Density and mean nearest-neighbour distance, crystals of four elements

The table lists density and mean nearest-neighbour distance for 11 crystals of four elements, calculated with PBEsol in VASP. The mean atomic mass column comes from the formula, not from the calculations.

| crystal | structure | mean atomic mass (u) | density (g/cm³) | mean nearest-neighbour distance (Å) |
|---|---|---|---|---|
| La4C4SO3 | Cm | 57.0 | 5.1 | 2.01 |
| LuAl4In3O12 | R3 | 41.0 | 6.7 | 1.94 |
| Co2CuBiO4 | C2/m | 56.8 | 8.4 | 1.97 |
| ZnFe4GeO8 | F-43m | 35.0 | 5.5 | 1.91 |
| AgSbAsI | Pmc2_1 | 107.9 | 6.6 | 2.68 |
| In2Ag3Au2Pd3 | Pm | 126.6 | 12.4 | 2.76 |
| Ga2In5Ag3Au2 | Cm | 119.3 | 9.8 | 2.74 |
| GaAuTeSe | Cc | 118.3 | 7.4 | 2.53 |
| TlGe2SbN4 | I-4 | 65.9 | 7.5 | 2.02 |
| InFeH2Se4 | Pm | 61.1 | 5.3 | 2.07 |
| GaInHgSe4 | I-4 | 100.1 | 6.3 | 2.49 |

The largest mean nearest-neighbour distance belongs to In2Ag3Au2Pd3 (2.76 Å), the smallest mean nearest-neighbour distance to ZnFe4GeO8 (1.91 Å). Crystals with a larger mean nearest-neighbour distance mostly have a higher mean atomic mass, with some exceptions. Compare AgSbAsI and GaAuTeSe. AgSbAsI has a larger mean nearest-neighbour distance (2.68 Å vs 2.53 Å), but its mean atomic mass is lower: 107.9 u vs 118.3 u.